**Calculated volumes per atom for crystals of space group Pm**

For this table we calculated the volumes per atom of 20 crystals of space group Pm, using PBE as implemented in VASP. Unlike the other columns, the mean atomic mass is worked out from the formula alone.

| crystal | volume per atom (Å³) | mean atomic mass (u) |
|---|---|---|
| Be3H | 7.9 | 7.01 |
| MgH2 | 12.2 | 8.77 |
| BaBe5H10 | 9.2 | 12.03 |
| SrScH6 | 9.2 | 17.33 |
| Si7C | 17.5 | 26.08 |
| Si | 20.2 | 28.09 |
| P | 19.6 | 30.97 |
| MgZn2O3 | 10.9 | 33.84 |
| RuSi6 | 16.7 | 38.51 |
| ZnS3 | 27.2 | 40.39 |
| AlGa3P4 | 20.9 | 45.01 |
| Si2Se | 24.6 | 45.05 |
| SnO2 | 14.5 | 50.24 |
| Al3TlP4 | 22.5 | 51.15 |
| Rb3NaO2 | 26.8 | 51.90 |
| GaAl3As4 | 23.6 | 56.29 |
| Al4Ir | 26.7 | 60.03 |
| Al10Ni4Pd4PtRu | 13.5 | 61.32 |
| Ga4As3P | 23.0 | 66.83 |
| Sn4SeS3 | 26.2 | 81.25 |

Crystals with a higher mean atomic mass tend to have a larger volume per atom as well, though not in every case. An example that goes the other way: the mean atomic mass of Al10Ni4Pd4PtRu (61.32 u) is higher than that of ZnS3 (40.39 u), and still Al10Ni4Pd4PtRu has a smaller volume per atom, 13.5 Å³ compared with 27.2 Å³.

SnO2 and Si form another exception. The mean atomic mass of SnO2 is 50.24 u and that of Si is 28.09 u, so SnO2 has the higher mean atomic mass of the two. Its volume per atom, however, is smaller: 14.5 Å³ for SnO2 against 20.2 Å³ for Si. SnO2 and Al3TlP4 have nearly the same mean atomic mass (50.24 u and 51.15 u), but their volumes per atom clearly differ: 14.5 Å³ against 22.5 Å³. At the upper end of the volume per atom range is ZnS3, with 27.2 Å³. At the lower end is Be3H, with 7.9 Å³.